Using SIESTA, the density and mean nearest-neighbour distance of the 11 crystals of three elements collected in this table were computed with PBE. No calculation is involved in the mean atomic mass, which follows from the composition given by the formula.

```
crystal            density (g/cm³)  mean atomic mass (u)  mean nearest-neighbour distance (Å)
MgSiO3 (R-3)                   3.6                  20.1                               1.8387
Nb2Si3C5 (R3m)                 4.5                  33.0                               1.9632
GeSn3O8 (Immm)                 6.3                  46.4                               2.0088
ZrPbO4 (I4_1/amd)              7.0                  60.4                               2.1187
La2MgO4 (I4/mmm)               6.3                  52.3                               2.1485
Mg4GeC (P4/mmm)                2.8                  30.3                               2.5570
ZrHfSe4 (Cmmm)                 6.0                  97.6                               2.6469
ScCrMo2 (P2/m)                 7.6                  72.2                               2.6769
TiNbCu2 (P-6m2)                7.4                  67.0                               2.7331
ZnIn2Ge (Cmcm)                 6.6                  91.9                               2.7866
ZrCuSn2 (P4/nmm)               7.9                  98.0                               2.8409
```

Across the table, the density ranges from 2.8 g/cm³ for Mg4GeC to 7.9 g/cm³ for ZrCuSn2. Moving to entries with a higher mean atomic mass, one usually finds that the density is higher as well. An exception is ZrHfSe4: its mean atomic mass (97.6 u) is higher than that of ZrPbO4 (60.4 u), yet its density, 6.0 g/cm³, is lower than that of ZrPbO4 (7.0 g/cm³). Because density equals the mean atomic mass divided by the volume per atom, ZrHfSe4 can be less dense than ZrPbO4 while having heavier atoms. Each atom of ZrHfSe4 occupies 26.799 Å³ against 14.402 Å³, and this accounts for the difference. The tendency is also broken by ZnIn2Ge and TiNbCu2, since ZnIn2Ge, despite its higher mean atomic mass (91.9 u, compared with 67.0 u for TiNbCu2), has a density of 6.6 g/cm³, which is lower than the 7.4 g/cm³ of TiNbCu2. The lower density of ZnIn2Ge compared with TiNbCu2 comes from the volume per atom, which is 23.217 Å³ against 14.992 Å³. This larger volume more than makes up for the heavier atoms of ZnIn2Ge. On average, crystals that contain magnesium (3 of them) show a density of 4.2 g/cm³, and the others one of 6.7 g/cm³.